Results for films with (100) faces: ionisation energy and minimum direct gap

This entry records the ionisation energy and minimum direct gap of 9 films with (100) faces. The values came from LDA calculations run in VASP. The calculations started from structures already relaxed with r2SCAN.

```
crystal         crystal structure              film  ionisation energy (eV)  minimum direct gap (eV)
SiGe(100)                    Iba2   6.8 Å, H-capped                     4.4                      1.0
SrCaTi2O6(100)              I-42m            10.8 Å                     6.6                      2.5
Cd3SeS2(100)                 Imm2             8.4 Å                     6.1                      1.4
InI(100)                     Cmcm             7.1 Å                     5.5                      1.8
Si3Sn(100)                   P2/m  11.4 Å, H-capped                     4.6                      0.6
CaSO4(100)                   Cmcm             3.5 Å                     7.4                      5.1
YOF(100)                   P4/nmm             3.8 Å                     6.0                      4.6
YClO(100)                  P4/nmm             9.7 Å                     6.2                      4.5
Ga3As2P(100)                I-4m2            10.0 Å                     5.2                      1.1
```

The ionisation energy was highest for CaSO4(100) (7.4 eV) and lowest for SiGe(100) (4.4 eV). Crystals with a higher ionisation energy mostly had a larger minimum direct gap as well. SrCaTi2O6(100) and YOF(100) were one exception. Although SrCaTi2O6(100) had the higher ionisation energy (6.6 eV, against 6.0 eV for YOF(100)), its minimum direct gap of 2.5 eV was smaller than the 4.6 eV of YOF(100). Mean ionisation energy: 6.5 eV for the 4 crystals that contain oxygen, 5.2 eV for the others.